Lattice parameter a and Debye temperature across crystals of space group P31m that contain nitrogen

The table below lists the lattice parameter a and Debye temperature of 6 crystals of space group P31m that contain nitrogen, calculated with SevenNet-0 in SevenNet. Unlike the other columns, the mean atomic mass is not calculated but simply read off from the formula.

\begin{tabular}{lrrr}
\hline
crystal & mean atomic mass (u) & a (Å) & elastic Debye temperature (K) \\
\hline
Sc6Al3Ga2BN12 & 28 & 5.6666 & 555.2 \\
Al5GaAs2N4 & 34 & 5.9570 & 412.9 \\
Al3GaIn2P5N & 46 & 6.6785 & 348.5 \\
TaNb5C3N3 & 60 & 5.3689 & 493.9 \\
GaIn5As2N4 & 71 & 6.5245 & 245.6 \\
HfWN & 125 & 5.3156 & 303.1 \\
\hline
\end{tabular}

We can see a general tendency here: where the mean atomic mass is higher, the Debye temperature is mostly lower. The tendency does not hold for TaNb5C3N3 and Al5GaAs2N4. With a higher mean atomic mass (60 u against 34 u), TaNb5C3N3 still has a higher Debye temperature (493.9 K against 412.9 K).